For 8 crystals of two elements, the density, density of states near the Fermi level and volume per atom were calculated with WC using GPAW, and the results are collected below. The mean atomic mass needs no calculation, since the formula alone fixes it.

| crystal | structure | density (g/cm³) | DOS within 0.2 eV of the Fermi level (states/eV per atom) | mean atomic mass (u) | volume per atom (Å³) |
|---|---|---|---|---|---|
| ZrMo2 | cubic Laves | 8.768 | 0.56 | 94.37 | 17.9 |
| MgMn | CsCl type | 4.220 | 0.67 | 39.62 | 15.6 |
| Ta3Sn | Cu3Au type | 14.981 | 0.97 | 165.39 | 18.3 |
| TiAl5 | R32 | 3.150 | 0.71 | 30.46 | 16.1 |
| LaB6 | Pm-3m | 4.796 | 0.13 | 29.11 | 10.1 |
| SiC | P3m1 | 3.169 | 0.32 | 20.05 | 10.5 |
| Si7C | P-4m2 | 2.503 | 0.05 | 26.08 | 17.3 |
| Fe3Sn | P6_3/mmc | 8.930 | 0.66 | 71.56 | 13.3 |

Of all the crystals listed, Ta3Sn comes out with the highest density of states near the Fermi level (0.97 states/eV per atom), while Si7C has the lowest (0.05 states/eV per atom). The mean atomic mass mostly rises along with the density of states near the Fermi level. TiAl5 does not fit this tendency. Its density of states near the Fermi level is higher than that of ZrMo2 (0.71 states/eV per atom against 0.56 states/eV per atom), yet its mean atomic mass is lower (30.46 u against 94.37 u).